Calculated density, mean nearest-neighbour distance and maximum atomic spin moment across crystals of three elements

Below are 12 crystals of three elements. For each one the table gives the density, mean nearest-neighbour distance and maximum atomic spin moment, as calculated with PBEsol in VASP 6.6.1.

```
crystal	structure	density (g/cm³)	mean nearest-neighbour distance (Å)	max. spin moment of an atom (μB)
InFe3O6	R3	6.0	1.938	3.768
UWB4	Cmmm	12.6	1.982	0.455
Y3VO6	P-62m	4.1	2.042	1.659
PrCrO3	cubic perovskite	7.3	2.056	2.354
Cr3FeS8	R-3	4.6	2.268	2.176
Fe2CoNi	Heusler	8.7	2.426	2.671
MgGa6Co6	P6/mmm	7.9	2.463	0.551
CoPtMo6	Pm-3	11.7	2.484	1.016
Rb2CuCl4	Cmce	3.3	2.583	0.475
FeGePb	Ima2	10.7	2.634	1.814
Cr2SbTe	P-6m2	7.4	2.715	2.888
EuAl2In2	Imm2	6.1	2.810	6.597
```

No clear pattern connects maximum atomic spin moment with density across the table. The largest maximum atomic spin moment in the table belongs to EuAl2In2 (6.597 μB). The smallest maximum atomic spin moment belongs to UWB4 (0.455 μB).